Each row is one of 17 crystals of three elements. The elastic constant C12 and transverse speed of sound come from calculations with PET-OMAD-S. The program was UPET.

| crystal | structure | C12 (GPa) | transverse speed of sound (km/s) |
|---|---|---|---|
| NaCdSb | P4/nmm | 13.3 | 1.52 |
| NbGaTe2 | P-3m1 | 23.1 | 1.48 |
| In3As2P | I-4m2 | 24.8 | 2.24 |
| NaScSe2 | R-3m | 26.0 | 2.57 |
| AlIn2Sb3 | P3m1 | 29.1 | 2.12 |
| Y3Mg2In | P-3m1 | 29.8 | 2.12 |
| GaIn3Sb4 | P-43m | 33.0 | 1.94 |
| Hg2TeS | P3m1 | 40.9 | 1.02 |
| BaCu2O2 | I4_1/amd | 41.6 | 1.81 |
| MgZnSn | half-Heusler | 43.0 | 2.00 |
| MgSnAs2 | P3m1 | 44.5 | 1.94 |
| MgSiS3 | R-3 | 63.0 | 3.97 |
| SrSnO3 | cubic perovskite | 78.0 | 3.81 |
| W2Si3C5 | I-4m2 | 104.5 | 2.63 |
| TiNbC2 | I4_1/amd | 109.0 | 4.88 |
| InAlN2 | R-3m | 148.4 | 4.41 |
| TiVC2 | P4/mmm | 176.4 | 5.58 |

TiVC2 has the highest elastic constant C12 in the table, at 176.4 GPa. NaCdSb has the lowest elastic constant C12, at 13.3 GPa. Here elastic constant C12 and transverse speed of sound mostly rise together. A higher elastic constant C12 usually comes with a higher transverse speed of sound. Compare BaCu2O2 and In3As2P. BaCu2O2 has the higher elastic constant C12, 41.6 GPa against 24.8 GPa. But its transverse speed of sound, 1.81 km/s, is lower than the 2.24 km/s of In3As2P. The same happens with MgSnAs2 and NaScSe2. Of the two, MgSnAs2 has the higher elastic constant C12: 44.5 GPa as against 26.0 GPa. But the transverse speed of sound of MgSnAs2 is lower than that of NaScSe2, at 1.94 km/s as against 2.57 km/s. For the 3 crystals that contain carbon, the elastic constant C12 averages 130.0 GPa. For all the others it averages 45.6 GPa.